Calculated values of band gap, electron affinity and ionisation energy for films with (100) faces

For 8 films with (100) faces, the table gives the band gap, electron affinity and ionisation energy as we calculate them with PBEsol, using Quantum ESPRESSO 7.5.

```
crystal,crystal structure,film,band gap (eV),electron affinity (eV),ionisation energy (eV)
YSc2In3N6(100),–,"10 Å, Y at the surface",0.29,3.2,3.511
AlIn4Sb5(100),Imm2,6.9 Å,0.15,4.5,4.693
Sr2SeO3(100),–,"10 Å, Se at the surface",1.36,3.7,5.041
Mg2HgTe2Se(100),Imm2,4.5 Å,1.84,3.7,5.577
MgZnO2(100),Pmn2_1,6.5 Å,2.25,3.6,5.803
Al3InO6(100),–,"12 Å, In at the surface",3.12,3.5,6.566
HfCdAs2O8(100),I-4m2,3.4 Å,2.03,4.9,6.960
HfO2(100),–,"8 Å, O at the surface",4.08,3.1,7.199
```

- AlIn4Sb5(100) gives the smallest band gap we find in this table, 0.15 eV, while HfO2(100) gives the largest band gap, 4.08 eV.
- Crystals with a higher ionisation energy mostly have a larger band gap as well.
- The tendency does not hold for AlIn4Sb5(100) and YSc2In3N6(100). Although AlIn4Sb5(100) has the higher ionisation energy of the two, 4.693 eV against 3.511 eV, its band gap of 0.15 eV is smaller than the 0.29 eV of YSc2In3N6(100).
- Averaged over the 5 crystals that contain oxygen, the band gap is 2.57 eV, against 0.76 eV for the remaining crystals.